Computed maximum zone-centre phonon frequency without LO shift and Young's modulus for crystals that contain aluminium

Here we look at 10 crystals that contain aluminium. For each one, the maximum zone-centre phonon frequency without LO shift and Young's modulus were computed with PET-OMat-S, using UPET 0.3.1, and the results are collected in the table.

```
crystal      structure  max. phonon at Γ, no LO shift (cm⁻¹)  Young's modulus (GPa)
TiAlIrRu          P4mm                                 396.8                    278
Al4GaInN6         P3m1                                 820.6                    261
Nb8AlNi2Si        P422                                 462.0                    203
TaNbAl4Co6        Pmm2                                 353.3                    192
AlCo2Ni           Pmmm                                 321.3                    183
AlNi2Cu2          R-3m                                 368.3                    151
AlGaAsN             Pm                                 696.5                    109
Al3In2As3P2        R3m                                 431.5                     88
Al5BiSb4           R3m                                 314.9                     68
AlCuBrN            R3m                                 764.7                     48
```

Knowing the Young's modulus of a crystal in this table tells you little about its maximum zone-centre phonon frequency without LO shift. Start by finding the ends of the range. TiAlIrRu has the highest Young's modulus in the table, 278 GPa, and AlCuBrN has the lowest Young's modulus, 48 GPa.